Band gap, ionisation energy and electron affinity of sheets that contain indium

For 11 sheets that contain indium, the band gap, ionisation energy and electron affinity were calculated with HSE06 in VASP 6.6.1, and the results are collected below. The crystal structures had been relaxed beforehand with a different method, PBE+D3(BJ).

\begin{tabular}{lrrrr}
\hline
crystal & form & band gap (eV) & ionisation energy (eV) & electron affinity (eV) \\
\hline
InClO & 2 layers & 4.0 & 8.7 & 4.721 \\
InAgCl4 & single layer & 3.5 & 7.6 & 4.113 \\
InS & 2 layers & 2.3 & 6.6 & 4.304 \\
GaInSeS & single layer & 2.3 & 6.4 & 4.110 \\
InAgI4 & 2 layers & 1.5 & 6.3 & 4.811 \\
InSe & parallel, Se over Se & 2.0 & 6.2 & 4.228 \\
GaInTe2 & single layer & 2.2 & 5.8 & 3.603 \\
InBiTeSe2 & single layer & 1.0 & 5.7 & 4.710 \\
InTe & turned 180°, Te over Te & 1.9 & 5.6 & 3.712 \\
Ga5InTe6 & 2 layers & 1.8 & 5.3 & 3.451 \\
InCuTe2 & 2 layers & 1.3 & 4.9 & 3.652 \\
\hline
\end{tabular}

On the whole, the ionisation energy is higher where the band gap is larger, although the rule is not strict. Not every pair fits, however. Compared with InAgI4, GaInTe2 has the larger band gap, 2.2 eV against 1.5 eV, and still its ionisation energy of 5.8 eV is lower than the 6.3 eV of InAgI4.